The band gaps of crystals that contain silicon

Using PBE+D3 calculations run in VASP, the band gaps were determined for 9 crystals that contain silicon. The results are shown below. All structures entering these calculations had previously been relaxed with PBEsol. The mean atomic mass listed in the table is obtained from the formula, not from the calculations.

```
crystal            band gap (eV)  mean atomic mass (u)
SiO2 (P4_12_12)              5.6                    20
SiGeO4 (I4_1md)              2.9                    27
Ge2SiN4 (P2_1/m)             2.8                    33
SiGe2Sn (I-42d)              0.4                    73
Si2GeC (Pmn2_1)              0.0                    35
Si3GeSnC3 (Cm)               0.0                    39
Cu4SiGeO8 (I-4m2)            0.0                    34
SiC (wurtzite)               2.3                    20
Si2GeSnPbC3 (Cm)             0.0                    61
```

The mean atomic mass and the band gap broadly move in opposite directions. Where the mean atomic mass is higher, the band gap is usually smaller. Comparing SiGe2Sn with Si2GeC shows a departure from the tendency: SiGe2Sn has the higher mean atomic mass (73 u versus 35 u) but the larger band gap (0.4 eV versus 0.0 eV). For the 3 crystals that contain tin, the band gap averages 0.1 eV. The remaining entries average 2.3 eV.